Crystals of space group C2/c compared by band gaps

The table lists band gaps for 9 crystals of space group C2/c, calculated with HSE06 in the unnamed plane-wave code. Structural relaxation was done beforehand, with PBE. Mean atomic masses are listed for reference. They follow from the formula alone.

```
crystal,mean atomic mass (u),band gap (eV)
ScTaO4,48.32,5.39
ScNbO4,33.64,4.88
CsBiO2,93.47,3.36
RbBiO2,81.61,3.16
Cr2F5,28.43,2.42
AgBiO2,87.21,2.30
NaBiO2,65.99,2.02
YScAlN3,33.81,1.65
KFeTe2,87.54,1.25
```

The largest band gap in the table belongs to ScTaO4, at 5.39 eV. At the other end is KFeTe2, with 1.25 eV. Knowing the mean atomic mass of a crystal in this table tells little about its band gap. The 6 crystals that contain oxygen have a mean band gap of 3.52 eV. The others average 1.77 eV.